Table: lattice parameters a of crystals of space group Pmm2 that contain phosphorus

Below: lattice parameters a for 11 crystals of space group Pmm2 that contain phosphorus, as calculated with LDA in GPAW 26.7.0. Mean atomic mass was not a result of the runs. It was worked out from each formula.

```
crystal        a (Å)  mean atomic mass (u)
B4SbAsP2      3.3310                    38
Al3InAsP3     3.9458                    45
Al4As3P       3.9526                    45
AlGaAsP       3.9161                    51
Al4Sb2AsP     4.1105                    57
GaInAsP       4.0270                    73
AlInSbP       4.1636                    74
YGaSbP        3.9642                    78
Ga2In2SbAs2P  4.1507                    84
GaInSbP       4.1553                    84
GaTlAsP       4.0588                    95
```

The lattice parameter a was largest for AlInSbP (4.1636 Å) and smallest for B4SbAsP2 (3.3310 Å). A higher mean atomic mass tended to go with a larger lattice parameter a in this table.

Against this tendency, the lattice parameter a of GaTlAsP (4.0588 Å) was smaller than that of AlInSbP (4.1636 Å), even though GaTlAsP had the higher mean atomic mass (95 u against 74 u). YGaSbP and Al4Sb2AsP also went against the trend. YGaSbP had the higher mean atomic mass of the two (78 u against 57 u), but its lattice parameter a was smaller, at 3.9642 Å against 4.1105 Å for Al4Sb2AsP.